Formation energy and mean nearest-neighbour distance for a set of crystals of three elements

Calculations with PBE in VASP 6.6.1 were performed for 13 crystals of three elements, and the resulting formation energy and mean nearest-neighbour distance are collected in the table below.

| crystal | formation energy (eV/atom) | mean nearest-neighbour distance (Å) |
|---|---|---|
| Y2InN3 (Immm) | -1.0444 | 2.4106 |
| NbV2C3 (P-3m1) | -0.4956 | 2.1235 |
| WMoN2 (P-6) | -0.1232 | 2.0383 |
| La4P2Se3 (P-6m2) | -1.4609 | 2.9605 |
| ScGaGe (P6_3/mmc) | -0.3994 | 2.7463 |
| TiCdSb2 (P3m1) | 0.0391 | 2.8014 |
| CuSbSe2 (R3m) | -0.0228 | 2.5340 |
| HfSi7C8 (P3m1) | -0.1886 | 1.9142 |
| TaBiC2 (P3m1) | 0.6884 | 2.1960 |
| AlFeCo2 (P4/mmm) | -0.3233 | 2.4579 |
| In2AuSn (P3m1) | -0.0423 | 2.9831 |
| MnFePd (I4mm) | 0.0485 | 2.5621 |
| NaTlI2 (P4/mmm) | -0.9663 | 3.5874 |

No clear relation between the mean nearest-neighbour distance and the formation energy is seen in this table. The lowest formation energy is obtained for La4P2Se3, with -1.4609 eV/atom, and the highest for TaBiC2, with 0.6884 eV/atom. The mean nearest-neighbour distance is nearly the same for La4P2Se3 and In2AuSn, at 2.9605 Å and 2.9831 Å. Their formation energy, however, is -1.4609 eV/atom and -0.0423 eV/atom.